# Calculated electron affinity, band gap and ionisation energy for films with (11-20) faces

For 9 films with (11-20) faces I calculated the electron affinity, band gap and ionisation energy with WC, using GPAW. The results are in the table below. Structure relaxation was done earlier with r2SCAN, and I kept those structures here.

| crystal | crystal structure | film | electron affinity (eV) | band gap (eV) | ionisation energy (eV) |
|---|---|---|---|---|---|
| CaZn2P2(11-20) | P-3m1 | 4.0 Å | 2.90 | 1.7 | 4.58 |
| YTlS2(11-20) | R-3m | 5.9 Å | 3.33 | 0.9 | 4.27 |
| CdSiTeC(11-20) | R3m | 5.8 Å | 4.47 | 0.7 | 5.19 |
| Al3AsPN(11-20) | P3m1 | 5.5 Å | 4.58 | 0.7 | 5.24 |
| LuZnCuAs2(11-20) | P3m1 | 8.1 Å | 3.56 | 0.5 | 4.11 |
| B3AsP2(11-20) | P3m1 | 8.1 Å | 4.85 | 0.5 | 5.37 |
| Ba2TlPCl2(11-20) | P-6m2 | 8.9 Å | 2.40 | 0.5 | 2.89 |
| HfSiC2(11-20) | P3m1 | 5.0 Å | 3.27 | 0.4 | 3.69 |
| B3SbAs2(11-20) | P3m1 | 7.0 Å | 4.55 | 0.4 | 4.95 |

Of all entries, B3AsP2(11-20) has the largest electron affinity, at 4.85 eV, and Ba2TlPCl2(11-20) has the smallest, at 2.40 eV. As a rule, the larger the electron affinity, the higher the ionisation energy, although the trend is not strict. One exception is LuZnCuAs2(11-20): its electron affinity is larger than that of CaZn2P2(11-20) (3.56 eV against 2.90 eV), yet its ionisation energy is lower (4.11 eV against 4.58 eV). For the crystals that contain arsenic, 4 in all, the electron affinity averages 4.38 eV. For the remaining ones it averages 3.27 eV.